# Volume per atom, density and formation energy of crystals of space group Fm-3m, a worked exercise

Consider the following 18 crystals of space group Fm-3m. Their volume per atom, density and formation energy were calculated using SIESTA at the WC level, and the results are given in the table.

\begin{tabular}{lrrr}
\hline
crystal & volume per atom (Å³) & density (g/cm³) & formation energy (eV/atom) \\
\hline
TaNb3 & 17.7 & 10.8 & 0.000 \\
In3Au & 23.0 & 9.8 & 0.012 \\
BiF3 & 11.7 & 9.5 & -2.335 \\
ScTaPb2O6 & 13.3 & 9.2 & -2.599 \\
Ba2SnPbO6 & 15.3 & 7.6 & -2.020 \\
InF3 & 9.9 & 7.2 & -2.123 \\
Ba2LaPO6 & 13.8 & 6.5 & -2.928 \\
Ba2TiNbO6 & 13.1 & 6.5 & -3.235 \\
Ba2TiSiO6 & 11.7 & 6.4 & -3.212 \\
Ba2ZrTiO6 & 13.6 & 6.2 & -3.463 \\
Ba2LiRuO6 & 12.9 & 6.2 & -2.105 \\
K2TaNbO6 & 12.7 & 5.9 & -2.788 \\
BaSrZr2O6 & 14.4 & 5.8 & -3.493 \\
HgGeH6 & 12.1 & 4.8 & 0.260 \\
K2MgZnF6 & 13.2 & 3.6 & -3.070 \\
Rb3SbBr6 & 40.7 & 3.5 & -1.576 \\
Cs3GaCl6 & 33.1 & 3.4 & -1.950 \\
K3SbBr6 & 38.3 & 3.1 & -1.536 \\
\hline
\end{tabular}

In this table there is no clear relation between the density and the volume per atom. Throughout, density is taken as the mean atomic mass divided by the volume per atom, and a factor of 1.6605 converts u per Å³ into g/cm³. The 3 crystals that contain potassium have a mean density of 4.2 g/cm³, while the others average 6.9 g/cm³.